## Results for crystals of two elements: minimum direct gaps

Below are 7 crystals of two elements. Their minimum direct gaps come from calculations with rev-vdW-DF2, run in VASP. The crystal structures were relaxed beforehand with r2SCAN+D3(BJ), a different method from the one used for these values. Unlike the other columns, the mean atomic mass was not computed. It is simply read off from the formula.

\begin{tabular}{lrrr}
\hline
crystal & structure & mean atomic mass (u) & minimum direct gap (eV) \\
\hline
Te2C & rutile & 89 & 1.1 \\
BiBr & C2/m & 144 & 0.6 \\
Te2C & Pbcn & 89 & 0.9 \\
Se2C & rutile & 57 & 2.2 \\
CS2 & rutile & 25 & 2.9 \\
BiI & C2/m & 168 & 0.7 \\
HC2 & P2\_1/c & 8 & 2.5 \\
\hline
\end{tabular}

Most crystals with a larger minimum direct gap have a lower mean atomic mass. This is a tendency, not a strict rule. CS2 and HC2 go against this tendency. CS2 has the larger minimum direct gap of the two (2.9 eV and 2.5 eV), but its mean atomic mass of 25 u is higher than that of HC2, which is 8 u. Of all the crystals here, CS2 has the largest minimum direct gap, with 2.9 eV. The smallest minimum direct gap is found for BiBr, with 0.6 eV.